Mean nearest-neighbour distance and effective electron mass in a set of crystals of three elements

The table below gives the mean nearest-neighbour distance and effective electron mass of 11 crystals of three elements, calculated with r2SCAN in GPAW 26.7.0. The column for mean atomic mass follows from each formula alone and is independent of the calculations.

```
crystal   structure  mean nearest-neighbour distance (Å)  electron mass (mₑ)  mean atomic mass (u)
InTl3S4        I422                                 2.77                0.29                 107.0
GeSnO4         Pnc2                                 1.89                0.21                  42.6
Ga3InAs4       Amm2                                 2.48                0.04                  78.0
CaCo2Se4     spinel                                 2.49                0.48                  67.7
Na3YF6        Fm-3m                                 2.33                0.61                  27.2
Cs3YBr6       Fm-3m                                 3.16                0.41                  96.7
AlCuO2         R-3m                                 1.88                0.72                  30.6
MgCd3O4          Pm                                 2.08                0.17                  53.2
TaCu3Se4      P-43m                                 2.45                1.06                  85.9
YAl3N4         P3m1                                 1.93                0.34                  28.2
La2Ti2O7      Fd-3m                                 2.07                0.95                  44.1
```

In this table the mean atomic mass and the effective electron mass vary without any obvious connection to one another. In terms of effective electron mass, TaCu3Se4 (1.06 mₑ) and Ga3InAs4 (0.04 mₑ) mark the two ends of the range.